**Results for films that contain gallium: ionisation energy and band gap**

Calculated values of ionisation energy and band gap are given for 11 films that contain gallium. All calculations were carried out in GPAW at the LDA level. Relaxed structures from r2SCAN served as input for the calculations reported here.

```
crystal             crystal structure    film  ionisation energy (eV)  band gap (eV)
Li3AlGa2Se3S3(010)                 Cm  11.0 Å                    5.95            2.0
AlGa2Sb3(11-20)                  P3m1   4.4 Å                    4.97            1.1
GaInAs2(11-20)                   P3m1   8.3 Å                    5.34            1.1
Ga5As4P(100)                     Imm2   4.0 Å                    5.52            1.6
Ga3AlAs4(11-20)                  P3m1   4.0 Å                    5.62            1.8
AlGa2N3(100)                   Cmc2_1  14.2 Å                    6.24            2.4
Ga2InAsP2(010)                     Cm   8.0 Å                    5.40            1.2
Al2GaN3(11-20)                  P-3m1   8.7 Å                    4.96            0.6
GaInS3(100)                      C2/m   8.0 Å                    6.72            1.3
Ga2O3(0001)                      R-3c   6.7 Å                    7.29            3.0
Ga3AlN4(010)                       Cm   4.7 Å                    5.80            1.4
```

Of all entries, Ga2O3(0001) has the highest ionisation energy, at 7.29 eV, and Al2GaN3(11-20) the lowest, at 4.96 eV. Crystals with a larger band gap tend to have a higher ionisation energy as well. Against this tendency, the ionisation energy of Ga3AlAs4(11-20) (5.62 eV) is lower than that of GaInS3(100) (6.72 eV), even though the band gap of Ga3AlAs4(11-20) (1.8 eV) is larger than that of GaInS3(100) (1.3 eV).